Table of minimum direct gaps for crystals that contain nitrogen

8 crystals that contain nitrogen listed. Their minimum direct gaps were calculated with PBE, run in VASP 6.6.1. Geometry came from an earlier relaxation with r2SCAN, not with the method used here. Mean atomic mass is not a calculated result. It follows from the formula.

\begin{tabular}{lrrr}
\hline
crystal & structure & minimum direct gap (eV) & mean atomic mass (u) \\
\hline
GaInN2 & Pmn2\_1 & 0.33 & 53.1 \\
AlIn3N4 & Pc & 0.47 & 53.4 \\
Sn3N4 & Fd-3m & 0.50 & 58.9 \\
ScIn3N4 & Pc & 0.87 & 55.7 \\
YSc2Ga2N5 & Imm2 & 1.03 & 38.8 \\
Hf3Si3N8 & Imm2 & 2.11 & 52.3 \\
GaAl3N4 & Pm & 3.59 & 25.8 \\
Al5BN6 & P3m1 & 4.21 & 19.1 \\
\hline
\end{tabular}

As minimum direct gap goes up, mean atomic mass mostly goes down. A few rows do not fit. Sn3N4 and GaInN2 go against this. Minimum direct gap: 0.50 eV for Sn3N4, 0.33 eV for GaInN2. Mean atomic mass: 58.9 u for Sn3N4, 53.1 u for GaInN2. So Sn3N4 has the larger minimum direct gap but the higher mean atomic mass. Al5BN6 has the largest minimum direct gap in the table, 4.21 eV. GaInN2 has the smallest, 0.33 eV.